**Point defects in crystals that contain niobium compared by density of states near the Fermi level, distance to the site's neighbours and change in volume per atom**

The 15 point defects in crystals that contain niobium in this table are compared by density of states near the Fermi level, distance to the site's neighbours and change in volume per atom. The calculations used PBEsol and were run in VASP.

```
crystal   crystal structure                      defect  DOS within 0.4 eV of the Fermi level (states/eV per atom)  mean distance to neighbours (Å)  change in volume (%)
KSrNbPO6              F-43m  Sc-doped, cell of 40 atoms                                                       0.26                           2.1014                 0.241
TiNb7N8                Pmm2                    14.3% Ta                                                       0.27                           2.1832                 0.045
NbN               NiAs type                      25% Ta                                                       0.20                           2.1915                 0.106
Ta2NbCN2               Amm2                      25% Zr                                                       0.33                           2.2355                 2.593
TaNb4N5                Amm2                    12.5% Zr                                                       0.22                           2.2576                 1.159
Nb2PC              P6_3/mmc   O-doped, cell of 32 atoms                                                       0.41                           2.2710                 0.002
Ta3Nb2C5               R-3m                      25% Hf                                                       0.31                           2.2717                 0.966
TaNbN                P4/nmm   O-doped, cell of 24 atoms                                                       0.57                           2.2812                 0.265
TaNb2N3                Amm2                     6.67% S                                                       0.10                           2.3366                 2.853
Nb2AsC             P6_3/mmc   P-doped, cell of 32 atoms                                                       0.35                           2.6017                −0.641
Nb3Ga2               P4/mbm                      25% Si                                                       0.39                           2.6134                −1.228
TaNbRu6              P4/mmm  Pd-doped, cell of 32 atoms                                                       1.06                           2.7448                 0.115
NbAl5                  R-3c  Zn-doped, cell of 36 atoms                                                       0.33                           2.8194                −0.027
NbAl2Ru               I-4m2                    12.5% Zr                                                       0.47                           2.8386                 1.071
Nb3Al                 Pm-3n  In-doped, cell of 32 atoms                                                       1.24                           2.9452                 0.947
```

- The distance to the site's neighbours ranges from 2.1014 Å for Sc-doped KSrNbPO6 to 2.9452 Å for In-doped Nb3Al.
- Crystals with a larger distance to the site's neighbours tend to have a higher density of states near the Fermi level.
- TaNb2N3 with 6.67% S and Ta2NbCN2 with 25% Zr run against this tendency. Although the distance to the site's neighbours of TaNb2N3 with 6.67% S is larger, 2.3366 Å as against 2.2355 Å, its density of states near the Fermi level (0.10 states/eV per atom) is lower than that of Ta2NbCN2 with 25% Zr (0.33 states/eV per atom).
- Another exception is Zn-doped NbAl5. Its distance to the site's neighbours of 2.8194 Å is larger than the 2.2812 Å of O-doped TaNbN, yet its density of states near the Fermi level, 0.33 states/eV per atom, is lower than that of O-doped TaNbN (0.57 states/eV per atom).
- Of the crystals in the table, 3 contain aluminium. Their mean distance to the site's neighbours is 2.8677 Å, against 2.3408 Å for the remaining crystals.